**Maximum zone-centre phonon frequency without LO shift, static permittivity and formation energy of crystals of space group Imm2**

Calculations with r2SCAN in the unnamed plane-wave code gave maximum zone-centre phonon frequency without LO shift, static permittivity and formation energy for 9 crystals of space group Imm2, as tabulated below. Unlike the other columns, mean atomic mass follows from the formula alone. Not every crystal here is known to be makeable, since calculations of this kind do not show that. Some exist only on paper.

| crystal | max. phonon at Γ, no LO shift (cm⁻¹) | static relative permittivity | formation energy (eV/atom) | mean atomic mass (u) |
|---|---|---|---|---|
| LuYAl2O6 | 776.3 | 26.2 | -3.59 | 41 |
| ZnSiO3 | 904.4 | 12.3 | -2.29 | 28 |
| Mg2Zn2CdO5 | 609.4 | 8.0 | -2.00 | 37 |
| Mg2Zn2CdS5 | 397.1 | 7.7 | -1.22 | 45 |
| YSc2In2N5 | 611.5 | 48.7 | -1.19 | 48 |
| Mg2Zn2CdSe5 | 335.7 | 8.4 | -1.07 | 69 |
| ScGa2N3 | 647.4 | 11.1 | -0.99 | 38 |
| AlGa2N3 | 713.8 | 9.2 | -0.97 | 35 |
| Al3As2P | 421.8 | 10.0 | -0.67 | 44 |

Static permittivity and maximum zone-centre phonon frequency without LO shift tend to rise together: where static permittivity is higher, maximum zone-centre phonon frequency without LO shift is usually higher. The tendency does not hold for YSc2In2N5 and ZnSiO3. With static permittivity values of 48.7 and 12.3, the maximum zone-centre phonon frequency without LO shift of YSc2In2N5 is lower: 611.5 cm⁻¹ against 904.4 cm⁻¹.